Ionisation energy, electron affinity and band gap of films that contain oxygen

The table below collects the ionisation energy, electron affinity and band gap for 12 films that contain oxygen, computed with HISS+SOC in the unnamed code. For the structures, we used ones already relaxed with HSE06, a separate method from the one used here.

| crystal | crystal structure | film | ionisation energy (eV) | electron affinity (eV) | band gap (eV) |
|---|---|---|---|---|---|
| BiVO4(100) | I4_1/amd | 3.7 Å | 8.7 | 3.88 | 4.813 |
| CaSnO3(10-11) | R-3 | 9.1 Å | 6.7 | 2.00 | 4.656 |
| HfO2(101) | P4_2/nmc | 14.6 Å | 8.4 | 1.66 | 6.722 |
| Ca2PtO4(100) | Pbam | 11.4 Å | 5.7 | 3.59 | 2.160 |
| NbGaO4(001) | P2/c | 7.4 Å | 8.5 | 3.42 | 5.047 |
| Bi2SeO6(110) | Ccce | 8.0 Å | 8.1 | 3.84 | 4.225 |
| ScZrTaO6(100) | P4_2nm | 9.6 Å | 9.5 | 3.50 | 6.029 |
| TaGaO4(010) | P2/c | 11.2 Å | 9.4 | 3.70 | 5.716 |
| CdSnO3(11-20) | R3c | 5.5 Å | 7.6 | 4.41 | 3.233 |
| Ba4P2O(110) | Cmce | 16.2 Å | 2.9 | 1.27 | 1.618 |
| Ba3Lu2O6(101) | I4/mmm | 12.6 Å | 5.4 | 0.98 | 4.442 |
| InBiO3(11-20) | R3c | 8.8 Å | 7.3 | 3.28 | 4.019 |

- On the whole, band gap and ionisation energy go up together, in the sense that crystals whose band gap is larger mostly have a higher ionisation energy.
- One exception is Ba3Lu2O6(101) against CdSnO3(11-20): Ba3Lu2O6(101) has the larger band gap (4.442 eV against 3.233 eV), yet its ionisation energy is lower, 5.4 eV against 7.6 eV.
- Nothing in the table has a band gap above that of HfO2(101), 6.722 eV, or below that of Ba4P2O(110), 1.618 eV.